Results for sheets that contain selenium: mean nearest-neighbour distance, ionisation energy and in-plane Young's modulus

The table below covers 6 sheets that contain selenium. Its columns give the mean nearest-neighbour distance, ionisation energy and in-plane Young's modulus. None of these values was measured. They come from PBEsol calculations in Quantum ESPRESSO 7.5.

| crystal | mean nearest-neighbour distance (Å) | ionisation energy (eV) | in-plane Young's modulus (N/m) |
|---|---|---|---|
| Al2SeS | 2.3796 | 5.98 | 76 |
| GeSe2 | 2.5518 | 5.87 | 51 |
| HfSeS | 2.5772 | 5.78 | 74 |
| MoSeS | 2.4337 | 5.61 | 124 |
| WSeS | 2.4430 | 5.38 | 138 |
| Tl2Se | 2.9854 | 4.35 | 10 |

Of all crystals here, WSeS has the highest in-plane Young's modulus: 138 N/m. Tl2Se has the lowest in-plane Young's modulus: 10 N/m. In most cases a larger mean nearest-neighbour distance goes with a lower in-plane Young's modulus. Compare WSeS with Al2SeS. The mean nearest-neighbour distance is 2.4430 Å for WSeS and 2.3796 Å for Al2SeS. By the tendency, you would expect the opposite of what we find: the in-plane Young's modulus of WSeS is higher, 138 N/m against 76 N/m.